Volume per atom, density and formation energy of crystals of three elements

Values of volume per atom, density and formation energy for 12 crystals of three elements. They were calculated in UPET with PET-OMAD-S. The column for mean atomic mass is not computed. It is taken from the chemical formula.

```
crystal            volume per atom (Å³)  mean atomic mass (u)  density (g/cm³)  formation energy (eV/atom)
Ti6C5N (C2/m)                       9.8                  30.1             5.11                      -1.133
ZrMo2N3 (P6_322)                   10.5                  54.2             8.56                      -0.945
HfNb4N5 (I4/m)                     10.8                  62.0             9.57                      -1.384
ReW6Mo (P2/m)                      15.5                 173.2            18.52                       0.017
RuPSe (P2_1/c)                     16.0                  70.3             7.29                      -0.542
Nb3AsP2 (Cm)                       16.1                  69.3             7.14                      -0.980
KCu3S2 (C2/m)                      17.2                  49.0             4.73                      -0.505
CuBiS2 (Amm2)                      19.5                  84.2             7.17                      -0.168
MgCd2Se3 (Immm)                    21.7                  81.0             6.19                      -0.719
Mg5SeS4 (I-4m2)                    23.2                  32.9             2.35                      -1.375
ScTaPb4 (F222)                     23.8                 175.8            12.25                       0.141
BaPtAs (P6_3/mmc)                  25.5                 135.8             8.86                      -0.935
```

Mean atomic mass and formation energy tend to rise together. Where the mean atomic mass is higher, the formation energy is mostly higher. An example that breaks the trend is Nb3AsP2, whose mean atomic mass of 69.3 u is higher than the 49.0 u of KCu3S2, but whose formation energy of -0.980 eV/atom is lower than the -0.505 eV/atom of KCu3S2.